PBEsol calculations in the unnamed plane-wave code give the mean nearest-neighbour distance and density shown below for 12 crystals of space group Cm that contain nitrogen. Unlike the other columns, the mean atomic mass follows from the formula alone.

| crystal | mean nearest-neighbour distance (Å) | mean atomic mass (u) | density (g/cm³) |
|---|---|---|---|
| GaAlN2 | 1.9052 | 31 | 4.7 |
| Al4SbN3 | 1.9725 | 34 | 3.8 |
| TiTaN2 | 1.9775 | 64 | 8.6 |
| Sc2AlIn3N6 | 2.0160 | 45 | 5.4 |
| ScAlN2 | 2.0820 | 25 | 4.2 |
| Hf2Ti3MoN6 | 2.1111 | 57 | 9.3 |
| HfMo2N3 | 2.1664 | 69 | 11.0 |
| Sc3Ga2InN6 | 2.1709 | 39 | 6.1 |
| AlInSbN | 2.1740 | 69 | 5.9 |
| YSc2Ga2InN6 | 2.1818 | 43 | 6.3 |
| Zr2Nb3Si2N3 | 2.2334 | 56 | 6.9 |
| Zr4Hf4C3N5 | 2.2673 | 74 | 10.3 |

With 11.0 g/cm³, HfMo2N3 tops the table in density. At the bottom is Al4SbN3, with 3.8 g/cm³. A higher density mostly goes with a higher mean atomic mass. This does not hold for Zr2Nb3Si2N3 and AlInSbN. Although Zr2Nb3Si2N3 has the higher density (6.9 g/cm³ against 5.9 g/cm³), its mean atomic mass of 56 u is lower than the 69 u of AlInSbN. Although the atoms of AlInSbN are heavier, AlInSbN is the less dense of the two. Its volume per atom, 19.547 Å³, exceeds that of Zr2Nb3Si2N3, 13.514 Å³, and this accounts for the difference. Likewise, Sc3Ga2InN6 has a higher density than Sc2AlIn3N6 (6.1 g/cm³ versus 5.4 g/cm³) but a lower mean atomic mass (39 u versus 45 u). The volume per atom explains why Sc2AlIn3N6 is less dense than Sc3Ga2InN6 despite its heavier atoms: 14.103 Å³ for Sc2AlIn3N6 against 10.796 Å³ for Sc3Ga2InN6.